Point defects in crystals that contain indium, with calculated maximum shift of a host atom, maximum gap near the Fermi level, defect formation energy and outward shift of the neighbours

The data cover 8 point defects in crystals that contain indium. Their maximum shift of a host atom, maximum gap near the Fermi level, defect formation energy and outward shift of the neighbours were computed in VASP 6.6.1 at the PBEsol level.

| crystal | crystal structure | defect | max. shift of a host atom (Å) | max. gap near the Fermi level (eV) | defect formation energy (eV) | mean outward shift of neighbours (Å) |
|---|---|---|---|---|---|---|
| Al2InP3 | Imm2 | Al vacancy, cell of 29 atoms | 0.26 | 1.34 | 5.1 | -0.18 |
| Al3InO6 | R3 | Al-on-In antisite, cell of 40 atoms | 0.22 | 3.87 | -3.5 | -0.16 |
| AlGaIn2O6 | R3 | Ga-on-In antisite (site 1 of 2), cell of 40 atoms | 0.16 | 2.13 | -0.5 | -0.11 |
| Al2GaInO6 | R3 | Al-on-Ga antisite, cell of 40 atoms | 0.07 | 3.21 | -2.9 | -0.06 |
| InAlSb2 | P-4m2 | In-on-Sb antisite, cell of 32 atoms | 0.22 | 0.21 | 1.7 | -0.04 |
| InAlN2 | R-3m | In-on-Al antisite, cell of 28 atoms | 0.13 | 1.84 | 3.3 | 0.13 |
| ZnIn2Se4 | I-4 | In-on-Zn antisite, cell of 35 atoms | 0.17 | 0.81 | 1.0 | 0.17 |
| InBiBr6 | – | Bi-on-In antisite, sheet, cell of 32 atoms | 0.19 | 2.98 | 0.3 | 0.17 |

The highest defect formation energy in the table belongs to the Al vacancy in Al2InP3, at 5.1 eV. The lowest belongs to the Al-on-In antisite in Al3InO6, at -3.5 eV. Crystals with a larger maximum gap near the Fermi level mostly have a lower defect formation energy. This is a tendency, and exceptions occur. Against the trend, the defect formation energy of the Al vacancy in Al2InP3 is higher than that of the In-on-Sb antisite in InAlSb2, at 5.1 eV against 1.7 eV. This holds although the maximum gap near the Fermi level of the Al vacancy in Al2InP3 is larger, at 1.34 eV against 0.21 eV. Likewise, the In-on-Al antisite in InAlN2 runs against the tendency when compared with the In-on-Zn antisite in ZnIn2Se4. Its maximum gap near the Fermi level of 1.84 eV is larger than the 0.81 eV of the In-on-Zn antisite in ZnIn2Se4. Its defect formation energy of 3.3 eV is higher than the 1.0 eV of the In-on-Zn antisite in ZnIn2Se4. A mean defect formation energy of -2.3 eV holds for the 3 crystals that contain oxygen. The remaining crystals give a mean of 2.3 eV.